### Mean nearest-neighbour distance and minimum direct gap across crystals that contain antimony, computed values

For 11 crystals that contain antimony we computed the mean nearest-neighbour distance and minimum direct gap with r2SCAN in VASP, and the results are collected in the table. The mean atomic mass is not a calculated property here. It is taken straight from the composition given by the formula.

| crystal | structure | mean nearest-neighbour distance (Å) | minimum direct gap (eV) | mean atomic mass (u) |
|---|---|---|---|---|
| Al2Ga2InSb5 | R3m | 2.6802 | 0.3 | 91.7 |
| CuSbSe2 | Pnma | 2.4506 | 0.8 | 85.8 |
| AlIn4Sb5 | R3m | 2.7849 | 0.3 | 109.5 |
| GaB2Sb2As | Imm2 | 2.2146 | 1.4 | 68.3 |
| TiRhSb | half-Heusler | 2.6450 | 1.8 | 90.8 |
| BiSbSeO2 | Cmmm | 2.4358 | 1.3 | 88.3 |
| B3SbAs2 | P3m1 | 2.0952 | 1.7 | 50.7 |
| Mg3SbN | Pm-3m | 2.3496 | 1.3 | 41.7 |
| Ca2InSbO6 | P4/mmm | 2.1178 | 2.9 | 41.3 |
| InBSbAs | R3m | 2.2798 | 0.3 | 80.6 |
| LiZnSb | P6_3mc | 2.7315 | 0.8 | 64.7 |

Among these crystals, B3SbAs2 has the smallest mean nearest-neighbour distance, 2.0952 Å, while AlIn4Sb5 has the largest mean nearest-neighbour distance, 2.7849 Å. A higher mean atomic mass is usually found in the crystals with a larger mean nearest-neighbour distance, although not in every case. Compare LiZnSb with BiSbSeO2. Although LiZnSb has a larger mean nearest-neighbour distance (2.7315 Å versus 2.4358 Å), its mean atomic mass is lower (64.7 u versus 88.3 u).

A word of caution: whether each of these crystals can be made is not something these calculations show. Some exist only on paper.